### Calculated change in volume per atom and distance to the site's neighbours for a set of point defects in crystals that contain silicon

For 11 point defects in crystals that contain silicon, the change in volume per atom and distance to the site's neighbours given here were obtained from calculations with CHGNet 0.3.0, performed in the chgnet package.

| crystal | crystal structure | defect | change in volume (%) | mean distance to neighbours (Å) |
|---|---|---|---|---|
| HfSiC2 | P3m1 | 16.7% P | 9.6 | 2.3661 |
| SiO2 | rutile | 12.5% Na | 5.7 | 2.0580 |
| SiGe5N8 | Pm | 10% Ce | 4.7 | 2.1542 |
| WSiC2 | R3m | In-doped, cell of 28 atoms | 3.5 | 2.1733 |
| ZrSi2 | Cmcm | Y-doped, cell of 30 atoms | 1.8 | 2.9076 |
| HfPdSi | Pnma | 25% As | 1.3 | 2.7201 |
| CoNi3Si8 | Cmmm | 6.25% As | 1.1 | 2.6083 |
| VCo2WSi2 | Pmc2_1 | 25% Ni | 0.2 | 2.6101 |
| Si3Ge3N8 | Pm | 16.7% Al | 0.1 | 1.8564 |
| ZrTiSi4 | P2_1/m | Ta-doped, cell of 24 atoms | -1.6 | 2.7654 |
| SiGe5 | Imm2 | 11.1% B | -2.0 | 2.0981 |

The largest change in volume per atom in the table belongs to HfSiC2 with 16.7% P, with 9.6 %. The smallest change in volume per atom is that of SiGe5 with 11.1% B, with -2.0 %. The change in volume per atom does not follow the distance to the site's neighbours in any recognizable way across the crystals listed.